Computed values of volume per atom and lattice parameter c for crystals of space group P3_212 that contain silicon

The following table contains volume per atom and lattice parameter c for 7 crystals of space group P3_212 that contain silicon. The values were calculated with VASP at the r2SCAN level.

```json
[
  {"crystal": "HfTaSi", "volume per atom (Å³)": 17.59, "c (Å)": 7.1799},
  {"crystal": "TiTaSi", "volume per atom (Å³)": 15.89, "c (Å)": 6.9935},
  {"crystal": "WSiGe", "volume per atom (Å³)": 14.19, "c (Å)": 6.7019},
  {"crystal": "MoSiGe", "volume per atom (Å³)": 14.17, "c (Å)": 6.6794},
  {"crystal": "TaSiGe", "volume per atom (Å³)": 15.22, "c (Å)": 6.6524},
  {"crystal": "AlMoSi", "volume per atom (Å³)": 14.17, "c (Å)": 6.5805},
  {"crystal": "TaSiC", "volume per atom (Å³)": 11.96, "c (Å)": 5.8866}
]
```

The lattice parameter c ranges from 5.8866 Å for TaSiC to 7.1799 Å for HfTaSi. Where the volume per atom is larger, the lattice parameter c is, as a rule, larger too. Against this trend, the lattice parameter c of TaSiGe (6.6524 Å) is smaller than that of WSiGe (6.7019 Å), even though the volume per atom of TaSiGe (15.22 Å³) is larger than that of WSiGe (14.19 Å³).